Crystals of space group P31m: calculated band gap, volume per atom, density and effective electron mass

For 12 crystals of space group P31m, we calculated the band gap, volume per atom, density and effective electron mass with PBEsol, using Quantum ESPRESSO 7.5. The results are collected in the table below.

```
crystal        band gap (eV)  volume per atom (Å³)  density (g/cm³)  electron mass (mₑ)
InB5N6                   4.3                 7.071            4.949                0.95
Na6S5O                   0.9                20.840            2.087                0.35
Sc6Al3Ga2BN12            2.3                11.947            3.875                0.34
Al3Ga2BN6                3.4                 9.858            4.425                0.30
Na2Cu3AgCl6              0.8                22.243            3.466                0.29
NaCu3Ag2Cl6              0.6                21.720            4.090                0.25
ScAl2Ga3N6               2.7                11.485            4.725                0.24
Sc2AlGa3N6               2.5                12.090            4.694                0.23
MgZn5O6                  1.1                11.810            5.240                0.19
Mg2Zn3CdS6               2.1                21.154            3.595                0.19
Si2GePb3C6               0.7                14.216            8.006                0.13
Zn5CdTe6                 1.1                28.907            5.768                0.08
```

The values of the volume per atom span a range between InB5N6, at 7.071 Å³, and Zn5CdTe6, at 28.907 Å³. The band gap and the volume per atom broadly move in opposite directions: a larger band gap usually goes with a smaller volume per atom.

Zn5CdTe6 runs against this trend. Its band gap is larger than that of Si2GePb3C6 (1.1 eV against 0.7 eV), yet its volume per atom is larger (28.907 Å³ against 14.216 Å³). The 5 crystals that contain nitrogen have a mean volume per atom of 10.490 Å³, the others one of 20.127 Å³.